The table below lists the lattice parameter c and density of states near the Fermi level of 6 crystals of the WC type, calculated with revPBE in VASP 6.6.1.

| crystal | c (Å) | DOS within 0.2 eV of the Fermi level (states/eV per atom) |
|---|---|---|
| AgIr | 4.9041 | 1.20 |
| AgRu | 4.8728 | 1.10 |
| CoAg | 4.6394 | 0.92 |
| AlRh | 3.8243 | 0.72 |
| AlAg | 4.4775 | 0.25 |
| NbN | 2.8906 | 0.11 |

Crystals with a higher density of states near the Fermi level mostly have a larger lattice parameter c as well. This does not hold for AlRh and AlAg. The density of states near the Fermi level of AlRh is higher (0.72 states/eV per atom against 0.25 states/eV per atom), while its lattice parameter c is smaller (3.8243 Å against 4.4775 Å). The density of states near the Fermi level ranges from 0.11 states/eV per atom for NbN to 1.20 states/eV per atom for AgIr.